Crystals of four elements: mean nearest-neighbour distance and Young's modulus

Calculated mean nearest-neighbour distance and Young's modulus for 14 crystals of four elements follow. Method: PET-OMat-S, program: UPET 0.3.1.

```
crystal       structure  mean nearest-neighbour distance (Å)  Young's modulus (GPa)
Cs2CuPbBr6        Fm-3m                                2.920                  19.75
HfSiGe2O8            C2                                1.720                  34.30
Mg4Zn3CdTe8         R3m                                2.734                  38.29
Zn2Cd9HgS12          Cm                                2.492                  50.78
Al2Ga2Sb3As        Amm2                                2.580                  76.34
Si5Ge4Pb3C4          Pm                                2.152                  76.35
Na2Cu2MoO6         C2/m                                2.009                  96.35
Al7Sb2As2P3          P1                                2.448                  96.71
Al2InAsP2         I-4m2                                2.443                  97.10
SrCoAgAs2        P4/nmm                                2.624                  97.33
SiGeSnN4             Pm                                1.817                 137.77
Mn4Fe3Pd3Pt2       P2/m                                2.668                 151.25
MnFe3Pd2Pt2        P4mm                                2.690                 184.82
HfTi4C2N3           R3m                                2.162                 403.21
```

Sorting by Young's modulus gives no recognisable pattern in mean nearest-neighbour distance. The highest Young's modulus in the table belongs to HfTi4C2N3 (403.21 GPa), the lowest to Cs2CuPbBr6 (19.75 GPa). With Young's modulus of 96.35 GPa and 97.33 GPa, Na2Cu2MoO6 and SrCoAgAs2 are near twins in that respect. In mean nearest-neighbour distance they differ: 2.009 Å and 2.624 Å.

These calculations do not show whether every one of these crystals can be made. Some exist only on paper.